### Point defects in crystals that contain selenium: density of states near the Fermi level and defect formation energy

For 10 point defects in crystals that contain selenium, the following table gives the density of states near the Fermi level and defect formation energy as calculated with PBE+D3(BJ) in VASP.

```
crystal      crystal structure                                             defect  DOS within 0.4 eV of the Fermi level (states/eV per atom)  defect formation energy (eV)
HfTiSe2S2                 P2/m                  Ti interstitial, cell of 25 atoms                                                      0.444                         -2.02
TaMo3Se2S6                P3m1   Se-on-S antisite (site 1 of 6), cell of 36 atoms                                                      0.181                          0.48
P4Se3S3                     Cm          S vacancy (2-fold site), cell of 29 atoms                                                      0.238                          1.77
Ta2NbTe4Se2                 Cm  Se-on-Ta antisite (6-fold site), cell of 27 atoms                                                      0.414                          2.29
TiTaSe4                  P-6m2        Se vacancy (next to 3 Ta), cell of 23 atoms                                                      0.456                          2.72
TaWMo2Se8                 Pmm2         Se vacancy (site 1 of 4), cell of 23 atoms                                                      0.361                          3.31
TaW3Se8                  P-6m2   Se-on-W antisite (site 2 of 2), cell of 36 atoms                                                      0.296                          4.37
TaWSe3S                   P3m1                  S-on-W antisite, cell of 24 atoms                                                      0.551                          5.15
NbW3Se4S4                 P3m1          W vacancy (site 3 of 3), cell of 35 atoms                                                      0.406                          5.31
TaW3SeS7                  P3m1          W vacancy (site 2 of 3), cell of 35 atoms                                                      0.276                          5.89
```

In this table, the defect formation energy does not follow the density of states near the Fermi level in any clear way. The energies given are for neutral defects whose atoms are exchanged with the pure elements.